Poisson's ratio, transverse speed of sound, formation energy and elastic constant C11 of crystals of space group P3m1 that contain iridium

The Poisson's ratio, transverse speed of sound, formation energy and elastic constant C11 of 8 crystals of space group P3m1 that contain iridium were calculated with UPET at the PET-OMat-S level and are collected in the table.

| crystal | Poisson's ratio | transverse speed of sound (km/s) | formation energy (eV/atom) | C11 (GPa) |
|---|---|---|---|---|
| CuAg2Ir3 | 0.335 | 2.112 | 0.198 | 347.6 |
| AgRhIr2 | 0.317 | 2.315 | 0.148 | 398.9 |
| CuPtIr | 0.319 | 2.335 | 0.030 | 408.4 |
| AlCuIr2 | 0.292 | 2.657 | -0.138 | 374.0 |
| AlCuIr | 0.332 | 2.376 | -0.236 | 267.8 |
| Al2RhIr | 0.349 | 2.315 | -0.354 | 266.1 |
| TiAlIr | 0.301 | 2.603 | -0.433 | 248.2 |
| NiPd2IrSi2 | 0.366 | 2.093 | -0.496 | 275.5 |

AlCuIr2 has the highest transverse speed of sound in the table (2.657 km/s), and NiPd2IrSi2 the lowest transverse speed of sound (2.093 km/s). Crystals with a higher transverse speed of sound tend to have a lower Poisson's ratio. The tendency does not hold for AlCuIr against AgRhIr2: the transverse speed of sound is higher for AlCuIr (2.376 km/s against 2.315 km/s), whereas its Poisson's ratio is higher (0.332 against 0.317). The 4 crystals that contain aluminium have a mean transverse speed of sound of 2.488 km/s, against 2.214 km/s for the rest.